For this report, the Poisson's ratio and Debye temperature of 10 crystals that contain vanadium were calculated with PET-MAD-S 1.6 using UPET 0.3.1, and the results are collected in the following table.

```
crystal	structure	Poisson's ratio	elastic Debye temperature (K)
TiVC	R3m	0.362	457.38
TaVN2	Pmm2	0.177	717.31
ZrTi2VC4	Pmmm	0.217	816.92
Ta3V2C5	C2/m	0.245	550.85
VWSi2C4	P3m1	0.306	598.71
Ta2NbV2C5	Cm	0.225	582.98
NbVSiGe	Pmmm	0.331	394.50
TaV2B6	R-3m	0.141	875.18
NbVSiC	R3m	0.294	558.48
Ti3VB4	Pm	0.144	891.66
```

The Debye temperature ranges from 394.50 K for NbVSiGe, which has the lowest Debye temperature, up to 891.66 K for Ti3VB4, which has the highest Debye temperature. The Poisson's ratio and the Debye temperature appear to be inversely linked, since a higher Poisson's ratio generally comes with a lower Debye temperature in this set.

One exception can be seen when comparing VWSi2C4 with Ta3V2C5. Although VWSi2C4 has the higher Poisson's ratio (0.306 against 0.245), its Debye temperature of 598.71 K is higher than that of Ta3V2C5, which is 550.85 K. Taking only the 3 crystals that contain niobium, the mean Debye temperature is 511.99 K, while for the remaining crystals it is 701.14 K. This type of calculation does not reveal whether each of these crystals can be made, and some of them have only been proposed on paper.